### Films that contain selenium, calculated electron affinity, minimum direct gap and ionisation energy

The following table contains calculated electron affinity, minimum direct gap and ionisation energy for 9 films that contain selenium. The calculations used PBEsol+D3(BJ) as implemented in GPAW. The structures used here had been relaxed previously with a separate method, PBEsol.

| crystal | crystal structure | film | electron affinity (eV) | minimum direct gap (eV) | ionisation energy (eV) |
|---|---|---|---|---|---|
| Be3Te2Se(110) | – | 12 Å, Se at the surface | 2.545 | 2.68 | 5.23 |
| LiInSe2(110) | I-42d | 4.2 Å | 3.433 | 2.57 | 5.81 |
| MgZn2SeS2(11-20) | P3m1 | 7.8 Å | 3.615 | 2.49 | 6.10 |
| MgCdSe2(100) | Pmn2_1 | 8.5 Å | 4.083 | 2.01 | 6.09 |
| ZnBe3Cd2Te3Se3(10-10) | P31m | 12.2 Å | 3.708 | 1.76 | 5.47 |
| ZnCdSeS(11-20) | R3m | 8.1 Å | 4.130 | 1.75 | 5.88 |
| ZnCd2SeS2(010) | Imm2 | 18.2 Å | 4.455 | 1.32 | 5.78 |
| InSe(001) | Pnnm | 4.1 Å | 4.205 | 1.29 | 5.38 |
| TlAgSe2(11-20) | R3m | 6.5 Å | 5.061 | 0.22 | 5.28 |

Crystals with a larger electron affinity generally have a smaller minimum direct gap. MgCdSe2(100) and ZnBe3Cd2Te3Se3(10-10) are one exception. MgCdSe2(100) has the larger electron affinity of the two, 4.083 eV compared with 3.708 eV, while its minimum direct gap, 2.01 eV, is larger than that of ZnBe3Cd2Te3Se3(10-10), 1.76 eV. The largest and smallest values of the electron affinity are those of TlAgSe2(11-20) (5.061 eV) and Be3Te2Se(110) (2.545 eV).